### Change in volume per atom and distance to the site's neighbours across point defects in crystals that contain silicon

This entry covers 15 point defects in crystals that contain silicon. Their change in volume per atom and distance to the site's neighbours come from SevenNet-l3i5 calculations run in SevenNet 0.13.0.

| crystal | crystal structure | defect | change in volume (%) | mean distance to neighbours (Å) |
|---|---|---|---|---|
| Si3C | P3m1 | 25% P | 8.0 | 2.3199 |
| SiGe3 | Pmm2 | P-doped, −3% biaxial strain in the (100) plane, cell of 64 atoms | −0.1 | 2.3666 |
| Co3NiSi8 | Cmmm | 12.5% Ge | 2.0 | 2.3609 |
| Si5GeN8 | Pm | 12.5% O | 2.5 | 1.9412 |
| SiC | P3m1 | 20% B | 3.1 | 2.0035 |
| CoSi | P2_13 | V-doped, cell of 32 atoms | 1.6 | 2.5873 |
| Si3Ge3N8 | C2 | Sb-doped, cell of 28 atoms | 3.2 | 2.0698 |
| SnSiO4 | I-4 | Ag-doped, cell of 30 atoms | 0.0 | 2.0028 |
| Si2GeN4 | Imma | O-doped, cell of 28 atoms | 0.6 | 2.0058 |
| Si3N4 | P6_3/m | C-doped, cell of 42 atoms | 1.0 | 1.8125 |
| TiSi | Pnma | Sn-doped, cell of 32 atoms | 2.3 | 2.6967 |
| SiGe | P3m1 | Sb-doped, cell of 24 atoms | 1.7 | 2.5762 |
| ZnSiP2 | P3m1 | 25% Cu | −2.8 | 2.2343 |
| HfTiSi4 | Amm2 | 5% Ga | 0.4 | 2.6763 |
| SiGe3C | R3m | Al-doped, cell of 40 atoms | 0.0 | 2.4531 |

No clear link between the distance to the site's neighbours and the change in volume per atom shows up in these results. The 3 crystals that contain carbon have a mean change in volume per atom of 3.7 %, the others one of 1.0 %.